Crystals that contain tellurium: effective hole mass and minimum direct gap

Here are 6 crystals that contain tellurium. The columns show effective hole mass and minimum direct gap. These are calculated values. The method is HLE17, and the program is VASP. These calculations used fixed structures. They had been relaxed earlier with HSE06+D3.

| crystal | structure | hole mass (mₑ) | minimum direct gap (eV) |
|---|---|---|---|
| Mg2Al2Te2S3 | P-3m1 | 0.511 | 3.323 |
| Mg2In2Te2S3 | P-3m1 | 0.355 | 2.074 |
| Mg2Ga2Te2S3 | P-3m1 | 0.348 | 2.428 |
| P2Te2S | R-3m | 0.316 | 0.838 |
| Bi2Te3 | R3m | 0.270 | 0.712 |
| Bi2Te3 | R-3m | 0.200 | 0.788 |

- Among these crystals, Mg2Al2Te2S3 has the largest effective hole mass. Bi2Te3 (R-3m) has the smallest one.
- The minimum direct gap tends to follow the effective hole mass. Crystals whose effective hole mass is larger mostly have a minimum direct gap that is larger.
- Not every pair fits. Mg2In2Te2S3 has the larger effective hole mass, 0.355 mₑ compared with 0.348 mₑ for Mg2Ga2Te2S3. Its minimum direct gap, 2.074 eV, is smaller than the 2.428 eV of Mg2Ga2Te2S3.
- Here the effective hole mass goes up and down: Mg2Al2Te2S3 0.511 mₑ, Mg2Ga2Te2S3 0.348 mₑ, Mg2In2Te2S3 0.355 mₑ. The only change is one element, going down its group.
- 3 of the crystals contain magnesium. Their mean effective hole mass is 0.405 mₑ. For the others it is 0.262 mₑ.